Computed refractive index and mean nearest-neighbour distance of crystals of four elements

Below are the refractive index and mean nearest-neighbour distance of 7 crystals of four elements. All values come from PBEsol calculations run in VASP 6.6.1.

| crystal | structure | long-wavelength refractive index | mean nearest-neighbour distance (Å) |
|---|---|---|---|
| Cs2Pd2PtS4 | Fmmm | 2.54 | 2.632 |
| Al2In2SeS3 | Pm | 3.08 | 2.439 |
| HfSnPb2O6 | I4mm | 2.45 | 2.140 |
| NaLiNb2O6 | C2/c | 1.99 | 1.958 |
| AlB4P4N | R3m | 2.93 | 1.878 |
| GaBP2O8 | P-4 | 1.61 | 1.536 |
| NaLi2N3O6 | Imm2 | 1.61 | 1.510 |

As a rule, the mean nearest-neighbour distance rises as the refractive index rises, although individual crystals deviate. One exception is AlB4P4N compared with HfSnPb2O6. Its refractive index of 2.93 exceeds the 2.45 of HfSnPb2O6, while its mean nearest-neighbour distance of 1.878 Å is smaller than the 2.140 Å of HfSnPb2O6. Cs2Pd2PtS4 shows the largest mean nearest-neighbour distance in the table (2.632 Å). The smallest mean nearest-neighbour distance belongs to NaLi2N3O6 (1.510 Å).